Computed volume per atom and formation energy for a set of crystals of space group R3m that contain selenium

This memo collects calculated volume per atom and formation energy for 10 crystals of space group R3m that contain selenium. The calculations were run with PBEsol in VASP.

| crystal | volume per atom (Å³) | formation energy (eV/atom) |
|---|---|---|
| Mg3CdSeS3 | 23.9 | −1.169 |
| SnPb3Se4 | 28.1 | −0.507 |
| Cd4HgSe5 | 28.4 | −0.486 |
| Zn6CdTe4Se3 | 26.3 | −0.468 |
| Zn2Hg2SeS3 | 23.1 | −0.432 |
| CoPtSeO | 13.5 | −0.345 |
| CdHg4Se5 | 28.9 | −0.270 |
| AlAuTeSe | 27.1 | −0.252 |
| AlFeAs2Se6 | 24.8 | −0.076 |
| AgAsSe2 | 20.9 | −0.053 |

At the upper end of the volume per atom values is CdHg4Se5, with 28.9 Å³. At the lower end is CoPtSeO, with 13.5 Å³. Knowing the volume per atom of a crystal in this table says little about its formation energy.